Table of elastic constant C13, effective hole mass and bulk modulus for crystals that contain copper

The data cover 14 crystals that contain copper. Their elastic constant C13, effective hole mass and bulk modulus were computed in VASP 6.6.1 at the PBEsol level.

| crystal | structure | C13 (GPa) | hole mass (mₑ) | bulk modulus (GPa) |
|---|---|---|---|---|
| CuTeCN | P6_3mc | 24.8 | 0.343 | 42.7 |
| CuAgBrCl | P3m1 | 41.0 | 0.490 | 43.4 |
| Mg2AlCuTe4 | I-42m | 38.1 | 0.434 | 45.3 |
| CuSeCN | P6_3mc | 31.5 | 0.515 | 47.7 |
| AlCd2CuTe4 | I-42m | 40.9 | 0.183 | 48.4 |
| Li2CuPS4 | I-4 | 42.5 | 1.155 | 48.5 |
| CuI | wurtzite | 32.5 | 0.441 | 49.0 |
| Mg2AlCuSe4 | I-42m | 50.1 | 0.600 | 58.4 |
| CuCl | wurtzite | 53.2 | 0.806 | 61.5 |
| NaHfCuN2 | P-4m2 | 22.8 | 1.396 | 75.0 |
| Ga3CuP2Se2 | P-4m2 | 59.9 | 0.192 | 77.6 |
| ZnCu2GeS4 | I-42m | 71.0 | 0.268 | 85.8 |
| Be2GaCuS4 | I-42m | 71.9 | 0.549 | 92.7 |
| Cu3AuO2 | R-3m | 128.7 | 0.945 | 126.4 |

Among these crystals, the elastic constant C13 is highest for Cu3AuO2 (128.7 GPa). It is lowest for NaHfCuN2 (22.8 GPa). A higher bulk modulus tends to go with a higher elastic constant C13. The rule does not hold for every pair.

Against the trend, the elastic constant C13 of NaHfCuN2 is lower than that of CuAgBrCl, at 22.8 GPa against 41.0 GPa. This holds although the bulk modulus of NaHfCuN2 is higher, at 75.0 GPa against 43.4 GPa. Among the crystals, 3 contain nitrogen. Their mean elastic constant C13 is 26.4 GPa, against 57.3 GPa for the rest. Calculations of this kind do not show whether all of these crystals can be made. Some of them exist only on paper.